### Band gaps of crystals of three elements

10 crystals of three elements listed. Their band gaps were calculated with WC, run in Quantum ESPRESSO. Note on geometry. Relaxed earlier with PBE+D3(BJ), a different method. Mean atomic mass here is a formula value, not an output of the runs.

```
crystal          band gap (eV)  mean atomic mass (u)
MgCdCl4 (C2/m)            3.77                    46
ZrPCl (P3m1)              1.69                    53
ScBiO3 (Pmm2)             0.58                    60
Ga2SeS (P3m1)             0.96                    63
WSnS4 (P-6m2)             0.00                    72
LaBiO3 (Pmm2)             1.17                    79
GaInSe2 (P-6m2)           0.28                    86
HfSeS (P2_1/m)            0.50                    97
WSeS (P3m1)               0.61                    98
ZrPtSe4 (P-3m1)           0.00                   100
```

The 5 crystals that contain selenium average 0.47 eV in band gap. The others average 1.44 eV. Trend: higher mean atomic mass, smaller band gap. It holds for most rows, not all. Compare WSeS and WSnS4. WSeS has the higher mean atomic mass, 98 u against 72 u. But its band gap is larger, 0.61 eV against 0.00 eV.

Measured band gaps are usually larger than those from WC.